This table brings together 11 crystals that contain iron and their maximum atomic spin moment and degree of spin polarisation near the Fermi level. The numbers come from r2SCAN+rVV10 calculations run in VASP 6.6.1. For the geometry, we relied on structures that had already been relaxed with PBE.

\begin{tabular}{lrrr}
\hline
crystal & structure & max. spin moment of an atom (μB) & degree of spin polarisation (\%) \\
\hline
MnFePt2 & I-4m2 & 3.92 & 41.0 \\
MnFeNiPt & Pmmm & 3.83 & 33.9 \\
FeNiO2 & P4/mmm & 3.78 & 100.0 \\
FeNiPdPt & Pmmm & 3.46 & 61.6 \\
FePd & R-3m & 3.16 & 68.3 \\
Fe3Pt & Cu3Au type & 3.06 & 79.7 \\
Mn3Fe3Ge2 & R-3m & 3.00 & 11.2 \\
FeBC & P6\_3mc & 2.90 & 48.2 \\
Fe3Ni2 & C2/m & 2.88 & 63.5 \\
FeNi & R-3m & 2.87 & 71.2 \\
Fe2BiP & P-6m2 & 2.28 & 40.7 \\
\hline
\end{tabular}

Sorting by degree of spin polarisation near the Fermi level leaves the maximum atomic spin moment scattered without a clear pattern. If we split the table, the 3 crystals that contain manganese come to a mean degree of spin polarisation near the Fermi level of 28.7 %, against 66.7 % for all others.